## Computed density, formation energy and volume per atom of selected crystals that contain hafnium

For 16 crystals that contain hafnium, the density, formation energy and volume per atom were calculated with PBEsol using VASP 6.6.1. The results are given in the table.

\begin{tabular}{lrrrr}
\hline
crystal & structure & density (g/cm³) & formation energy (eV/atom) & volume per atom (Å³) \\
\hline
MgZrHf2 & Pmm2 & 9.1 & 0.08 & 21.5 \\
Zr3Hf4Al & P-6m2 & 10.0 & -0.09 & 21.1 \\
ZrHfS & Imm2 & 8.7 & -1.14 & 19.3 \\
Hf3Ta2Al3 & P6\_3/mcm & 11.0 & -0.31 & 18.4 \\
HfMoS3 & P2\_1/m & 7.1 & -1.24 & 17.4 \\
Hf7TaSi8 & Pmmm & 10.2 & -0.50 & 16.8 \\
Hf6Al2CN & C2/m & 11.5 & -0.85 & 16.6 \\
ZrHfTi2Si8 & Pm & 5.4 & -0.67 & 15.1 \\
Hf3Si5Ge4C4 & Pm & 7.2 & -0.03 & 14.7 \\
Hf5NbC4 & P-3m1 & 11.8 & -0.73 & 14.5 \\
HfTaPb2O6 & Fm-3m & 10.7 & -2.38 & 13.6 \\
HfVNi4 & Pmmn & 10.3 & -0.34 & 12.4 \\
Hf4NbN5 & R-3m & 13.1 & -1.84 & 11.2 \\
HfTa2CN2 & P-3m1 & 14.7 & -1.27 & 10.9 \\
ZrHf2TiWN5 & Imm2 & 11.6 & -1.58 & 10.7 \\
HfTi2V3N6 & C2/m & 7.6 & -1.57 & 9.3 \\
\hline
\end{tabular}

In general, the formation energy is higher where the volume per atom is larger. An exception is ZrHfS: its volume per atom is larger than that of Hf3Si5Ge4C4 (19.3 Å³ against 14.7 Å³), yet its formation energy is lower (-1.14 eV/atom against -0.03 eV/atom).

Synthesizability is not addressed by calculations of this type, and some of these crystals are hypothetical.